Calculated defect formation energy, maximum shift of a host atom and outward shift of the neighbours of arsenic vacancies

The data cover 16 arsenic vacancies. Their defect formation energy, maximum shift of a host atom and outward shift of the neighbours were computed in UPET at the PET-OMat-S+D3(BJ) level.

| crystal | crystal structure | defect | defect formation energy (eV) | max. shift of a host atom (Å) | mean outward shift of neighbours (Å) |
|---|---|---|---|---|---|
| Ga5As3P2 | Imm2 | As vacancy (site 1 of 2), cell of 29 atoms | 3.04 | 0.538 | -0.228 |
| In5Sb3As2 | R3m | As vacancy (site 1 of 2), cell of 29 atoms | 1.94 | 0.976 | -0.235 |
| KHgAs | P6_3/mmc | As vacancy, cell of 23 atoms | 1.06 | 0.094 | -0.094 |
| AlGa5As6 | R3 | As vacancy (site 4 of 4), cell of 23 atoms | 3.07 | 0.315 | -0.308 |
| BaZnAsF | P4/nmm | As vacancy, cell of 31 atoms | 2.37 | 0.192 | -0.191 |
| Al5In2As7 | I-4m2 | As vacancy (site 2 of 4), cell of 27 atoms | 2.64 | 1.025 | -0.215 |
| In2AsP | R3m | As vacancy, cell of 27 atoms | 1.98 | 0.431 | -0.251 |
| AlGa3AsP3 | R3m | As vacancy, cell of 31 atoms | 3.35 | 0.228 | -0.201 |
| Li4ZnCd3As4 | P-43m | As vacancy, cell of 23 atoms | 2.24 | 0.447 | -0.021 |
| InAs | zinc blende | As vacancy, cell of 31 atoms | 1.86 | 0.268 | -0.268 |
| Ga3InAs4 | Amm2 | As vacancy (next to 2 Ga and 2 In), cell of 31 atoms | 1.83 | 0.575 | -0.287 |
| Al2In4SbAs5 | Cm | As vacancy (site 4 of 5), cell of 35 atoms | 2.39 | 0.442 | -0.232 |
| AlGa4As5 | R3m | As vacancy (site 4 of 5), cell of 39 atoms | 3.51 | 0.620 | -0.240 |
| GaIn4As3P2 | R3m | As vacancy (site 2 of 3), cell of 29 atoms | 2.68 | 0.945 | -0.185 |
| Ga4SbAs3 | Amm2 | As vacancy (site 1 of 2), cell of 31 atoms | 2.38 | 1.028 | -0.227 |
| Ga2InAsP2 | Cm | As vacancy, cell of 35 atoms | 2.91 | 0.652 | -0.159 |

The largest value of the defect formation energy is 3.51 eV, for the As vacancy in AlGa4As5. The smallest is 1.06 eV, for the As vacancy in KHgAs. No clear link between the defect formation energy and the maximum shift of a host atom appears in these data. Split the table by whether the crystals contain gallium. The 8 that do have a mean defect formation energy of 2.85 eV. The others average 2.06 eV. The pure elements serve as the source and sink of exchanged atoms. All defects are neutral.